**A table of band gap, volume per atom and effective electron mass for crystals that contain silver**

The table below lists the band gap, volume per atom and effective electron mass of 10 crystals that contain silver, all calculated with r2SCAN in the unnamed code.

```
crystal	band gap (eV)	volume per atom (Å³)	electron mass (mₑ)
Cs2InAgF6 (Fm-3m)	2.756	18.6	0.4
TaAgO3 (R-3c)	2.320	12.1	0.5
Na12CuAgAu2O8 (Amm2)	1.796	17.5	1.3
YAgS2 (P-42_1m)	1.630	21.9	0.5
La2Ag2Si3O10 (I4/mmm)	1.393	11.1	0.7
Cu3AgSO (R3m)	1.366	16.5	0.6
LuAgSeS (I4_1md)	1.261	22.3	0.2
GaCd2AgSe3S (Cm)	1.025	25.9	0.1
Na4Ag5P3 (P-1)	0.575	32.3	0.3
LiAl3Ag2Te6 (P31m)	0.496	26.9	0.3
```

A larger band gap mostly comes with a smaller volume per atom in this table, though not in every case. Exceptions exist. For Cs2InAgF6, the band gap is 2.756 eV and the volume per atom 18.6 Å³, for La2Ag2Si3O10 they are 1.393 eV and 11.1 Å³, so the band gap of Cs2InAgF6 is larger while its volume per atom is larger. For band gap, the extremes are Cs2InAgF6 (2.756 eV), with the largest value, and LiAl3Ag2Te6 (0.496 eV), with the smallest value.